Here we collect 13 crystals of space group R3m that contain sulfur. For each, the bulk modulus, formation energy and Young's modulus were calculated with MACE-MPA-0, using MACE.

\begin{tabular}{lrrr}
\hline
crystal & bulk modulus (GPa) & formation energy (eV/atom) & Young's modulus (GPa) \\
\hline
Mg4HgSe2S3 & 49.61 & -1.108 & 41.97 \\
Mg2Zn2CdS5 & 58.90 & -1.001 & 57.78 \\
Zn5SeS4 & 67.24 & -0.790 & 78.58 \\
Zn2SeS & 62.28 & -0.758 & 75.13 \\
Mg2Hg2SeS3 & 50.00 & -0.744 & 44.57 \\
VTl3Se3S & 23.69 & -0.574 & 24.53 \\
Cd4Te2SeS & 38.16 & -0.531 & 34.88 \\
CdPbSeS & 49.46 & -0.518 & 48.35 \\
Be3CdTe2S2 & 55.34 & -0.511 & 66.66 \\
Pb4TeSeS2 & 44.09 & -0.511 & 56.07 \\
CuSiAsS & 66.91 & -0.285 & 77.90 \\
Cu5Se2S3 & 70.37 & -0.172 & 52.35 \\
Hg4Te2SeS & 38.35 & -0.159 & 38.45 \\
\hline
\end{tabular}

- We find no clear connection between the formation energy and the Young's modulus in these crystals.
- Hg4Te2SeS has the highest formation energy of the table, -0.159 eV/atom. At the other end is Mg4HgSe2S3, with -1.108 eV/atom.
- The formation energy of Zn2SeS (-0.758 eV/atom) is close to that of Mg2Hg2SeS3 (-0.744 eV/atom). Their Young's modulus, however, is quite different, 75.13 GPa for Zn2SeS and 44.57 GPa for Mg2Hg2SeS3.